### Band gap and density in crystals that contain oxygen, computed values

Below are band gap and density for 9 crystals that contain oxygen. All numbers come from LDA calculations run in CP2K 2026.2.

\begin{tabular}{lrrr}
\hline
crystal & structure & band gap (eV) & density (g/cm³) \\
\hline
Mg3ZnO4 & Cm & 2.4 & 3.596 \\
KScO2 & R-3m & 3.5 & 3.728 \\
MgAlGaO4 & Imma & 3.9 & 4.477 \\
ZrTiO4 & P2/c & 2.7 & 4.517 \\
ScGaO3 & R3c & 4.0 & 5.215 \\
AlGaCu2O4 & P2/m & 1.5 & 5.867 \\
CuO & wurtzite & 0.0 & 6.133 \\
ZnCdO2 & R3m & 0.0 & 6.453 \\
SnO2 & P4\_2/nmc & 1.1 & 7.487 \\
\hline
\end{tabular}

The density mostly runs against the band gap here, with some exceptions. ScGaO3 and Mg3ZnO4 go against this: ScGaO3 has the larger band gap (4.0 eV against 2.4 eV), yet its density is higher, 5.215 g/cm³ against 3.596 g/cm³. The density ranges from 3.596 g/cm³ for Mg3ZnO4 to 7.487 g/cm³ for SnO2.